Crystals that contain gold: minimum direct gap and volume per atom

Calculations with rev-vdW-DF2 in Quantum ESPRESSO 7.5 supply the minimum direct gap and volume per atom of 8 crystals that contain gold, and these values make up the table below. Unlike the other columns, the mean atomic mass is not calculated but obtained from the formula of each crystal.

```
crystal  structure  mean atomic mass (u)  minimum direct gap (eV)  volume per atom (Å³)
AuAsF4        Cmmm                  58.0                     0.98                16.622
AuSbF4        Cmmm                  65.8                     0.54                18.620
AuBiF4        Cmmm                  80.3                     0.44                19.316
AuBiNF        P3m1                 109.7                     0.83                18.618
AuBiNCl        R3m                 113.9                     0.60                19.800
AuCl      P4_2/ncm                 116.2                     1.73                24.883
AuBr      P4_2/ncm                 138.4                     1.39                27.774
AuI       P4_2/ncm                 161.9                     1.56                32.306
```

On the whole, crystals with a larger volume per atom also have a higher mean atomic mass. One exception is AuSbF4. Its volume per atom of 18.620 Å³ exceeds the 18.618 Å³ of AuBiNF, while its mean atomic mass, at 65.8 u, is lower than that of AuBiNF, at 109.7 u. Consider the series AuAsF4 16.622 Å³, AuSbF4 18.620 Å³, AuBiF4 19.316 Å³. Only one element is exchanged, moving down a group, and the volume per atom increases with every step. For AuSbF4 and AuBiNF, the volumes per atom are nearly equal (18.620 Å³, 18.618 Å³), whereas the mean atomic masses, 65.8 u and 109.7 u, differ markedly. For the 4 crystals that contain fluorine, the mean volume per atom amounts to 18.294 Å³, compared with 26.191 Å³ for the remainder of the table.